**Crystals of four elements: volume per atom and minimum direct gap**

I calculated the volume per atom and minimum direct gap for 12 crystals of four elements with r2SCAN, using VASP, and put the results in the table below. The mean atomic mass isn't a calculated result. It follows directly from the formula.

| crystal | structure | volume per atom (Å³) | minimum direct gap (eV) | mean atomic mass (u) |
|---|---|---|---|---|
| La2LuAlO6 | R3 | 13.9 | 4.715 | 57.6 |
| ZrSi2GeO8 | Cm | 10.4 | 4.850 | 29.0 |
| Zn3SiGe2N6 | C2/m | 9.2 | 1.641 | 37.8 |
| Y2AlInN4 | P2/m | 12.6 | 2.002 | 47.0 |
| Zn2BeHg3Se6 | Cm | 25.1 | 0.370 | 101.3 |
| Na2YSe2F | Cmmm | 24.0 | 2.042 | 52.0 |
| LuSc2AlO6 | R3 | 11.2 | 5.096 | 38.8 |
| Sr2TaBiO6 | R-3 | 14.9 | 2.786 | 66.1 |
| Ba2ZrHfO6 | Fm-3m | 14.7 | 3.912 | 64.0 |
| AlIn2AsP2 | Imm2 | 24.6 | 1.515 | 65.6 |
| LaYMgO4 | Aem2 | 13.0 | 4.358 | 45.2 |
| Al2BAsP2 | Imm2 | 18.1 | 1.720 | 33.6 |

Going up in volume per atom, the mean atomic mass mostly goes up as well: a larger volume per atom tends to come with a higher mean atomic mass. It doesn't hold for Al2BAsP2 and Y2AlInN4. With 18.1 Å³ against 12.6 Å³, Al2BAsP2 has the larger volume per atom of the two, yet its mean atomic mass (33.6 u) is lower than that of Y2AlInN4 (47.0 u). The largest volume per atom here belongs to Zn2BeHg3Se6, at 25.1 Å³. The smallest volume per atom belongs to Zn3SiGe2N6, at 9.2 Å³. For the 6 crystals that contain oxygen, the mean volume per atom is 13.0 Å³. For all the others it is 18.9 Å³.